# Degree of spin polarisation near the Fermi level, maximum atomic spin moment and density of states near the Fermi level for a set of crystals that contain iridium

Calculations with PBEsol in GPAW were carried out for 14 crystals that contain iridium, and the resulting degree of spin polarisation near the Fermi level, maximum atomic spin moment and density of states near the Fermi level are tabulated below. Prior to these calculations, each crystal structure was relaxed with PBE. The mean atomic mass is included for reference. It is fixed by the formula and does not come from the calculations.

| crystal | mean atomic mass (u) | degree of spin polarisation (%) | max. spin moment of an atom (μB) | DOS within 0.2 eV of the Fermi level (states/eV per atom) |
|---|---|---|---|---|
| MnAuIr2 (Pmm2) | 159 | 1.38 | 3.334 | 1.0 |
| Mn3Al3Ir2 (P-6m2) | 79 | 32.29 | 3.192 | 0.6 |
| Fe5Rh4Ir (P4/m) | 88 | 72.06 | 3.135 | 1.1 |
| Fe2PdIr (P4/mmm) | 103 | 5.24 | 2.664 | 1.1 |
| FeNiIr2 (P4/mmm) | 125 | 16.37 | 2.523 | 1.3 |
| FeAuIr6 (P4/mmm) | 176 | 30.39 | 2.471 | 1.3 |
| FePtIr6 (P4/mmm) | 176 | 21.29 | 2.406 | 1.3 |
| Co2NiIr (P3m1) | 92 | 20.06 | 1.771 | 1.3 |
| Co2PdIrGe2 (P-6m2) | 94 | 47.27 | 1.177 | 1.0 |
| Ba2LaIrO6 (Fm-3m) | 70 | 69.35 | 1.122 | 0.4 |
| IrMoTe2Se2 (P2/m) | 117 | 18.17 | 0.716 | 0.4 |
| NiCu2Ir (P3m1) | 95 | 31.70 | 0.665 | 1.1 |
| NiCu3Ir2 (P-3m1) | 106 | 18.51 | 0.596 | 1.0 |
| NiCuIr (P3m1) | 105 | 14.52 | 0.447 | 1.2 |

When the density of states near the Fermi level is compared with the maximum atomic spin moment, no consistent pattern is found for these crystals.